### Defect formation energy and outward shift of the neighbours in a set of point defects in crystals that contain zirconium

Here are 8 point defects in crystals that contain zirconium. For each one the table gives the defect formation energy and outward shift of the neighbours. These are calculated values, from PET-OMat-S runs in UPET.

| crystal | crystal structure | defect | defect formation energy (eV) | mean outward shift of neighbours (Å) |
|---|---|---|---|---|
| MgZrInC | P-6m2 | Zr vacancy, cell of 31 atoms | 5.0 | 0.140 |
| ZrTiCrN3 | P3m1 | N vacancy (next to 3 Ti and 3 Zr), cell of 23 atoms | 2.9 | 0.059 |
| BaZrS3 | Pnma | S vacancy (next to 1 Zr), cell of 39 atoms | 2.9 | 0.398 |
| Zr2Ni | I4/mcm | Zr-on-Ni antisite, cell of 24 atoms | 2.6 | 0.132 |
| ZrMoN2 | P-6m2 | N vacancy, −0.5% biaxial strain in the (0001) plane, cell of 35 atoms | 0.8 | -0.013 |
| ZrHfN2 | I4_1/amd | Zr-on-Hf antisite, cell of 32 atoms | 0.0 | 0.040 |
| ZrTiN2 | P4/mmm | Zr-on-Ti antisite, cell of 32 atoms | -0.2 | 0.048 |
| ZrHfO4 | P-42_1m | Hf-on-Zr antisite, cell of 24 atoms | -0.4 | -0.015 |

Here outward shift of the neighbours and defect formation energy mostly rise together. A larger outward shift of the neighbours usually comes with a higher defect formation energy. The Zr-on-Ti antisite in ZrTiN2 is an exception. Its outward shift of the neighbours is larger than that of the N vacancy in ZrMoN2 (0.048 Å against -0.013 Å). Yet its defect formation energy is lower: -0.2 eV against 0.8 eV.

The defect energies are for neutral defects. Atoms added or removed come from, or go to, the pure elements.